### Computed maximum atomic spin moment and density of states near the Fermi level for a set of point defects in crystals that contain nickel

The table holds maximum atomic spin moment and density of states near the Fermi level for 13 point defects in crystals that contain nickel. The values come from r2SCAN calculations run in the unnamed plane-wave code. The crystal structures were relaxed beforehand with PBE.

```
crystal     crystal structure                                                              defect  max. spin moment of an atom (μB)  DOS within 0.4 eV of the Fermi level (states/eV per atom)
NiPt                   P4/mmm                                        Pt vacancy, cell of 31 atoms                               1.1                                                        1.0
CoNiGe2                Pmc2_1                     12.5% Fe, +2% biaxial strain in the (100) plane                               1.7                                                        0.4
Ni3Pt              Cu3Au type                                    C interstitial, cell of 33 atoms                               0.9                                                        1.1
V3Co2NiSi3               P3m1                                          Zn-doped, cell of 36 atoms                               1.3                                                        0.4
Co2Ni2Ru                 R-3m                                                              25% Mn                               3.0                                                        1.1
CrNiAs                  P-62m                                          Ga-doped, cell of 27 atoms                               3.3                                                        0.4
Ti4CrFe2Ni                R3m                                 Cr-on-Ni antisite, cell of 32 atoms                               1.9                                                        0.7
Fe3Ni4                    R3m                                                            16.7% Mo                               3.0                                                        1.0
Zn2NiPd                  Pmmm                                          Fe-doped, cell of 32 atoms                               2.7                                                        0.4
FeNiB2                 Pmn2_1            B vacancy (next to 2 B, 3 Fe and 4 Ni), cell of 31 atoms                               1.9                                                        0.5
MnCoNi6                P4/mmm                                        Mn vacancy, cell of 31 atoms                               3.7                                                        0.8
NiPd5                   P-3m1                                          Au-doped, cell of 24 atoms                               1.2                                                        1.0
NiRu3                   P-6m2  Mn-doped, +1% biaxial strain in the (0001) plane, cell of 36 atoms                               3.5                                                        1.0
```

Maximum atomic spin moment does not follow density of states near the Fermi level in any clear way across these crystals. The largest maximum atomic spin moment in the table belongs to the Mn vacancy in MnCoNi6 (3.7 μB), the smallest to the C interstitial in Ni3Pt (0.9 μB).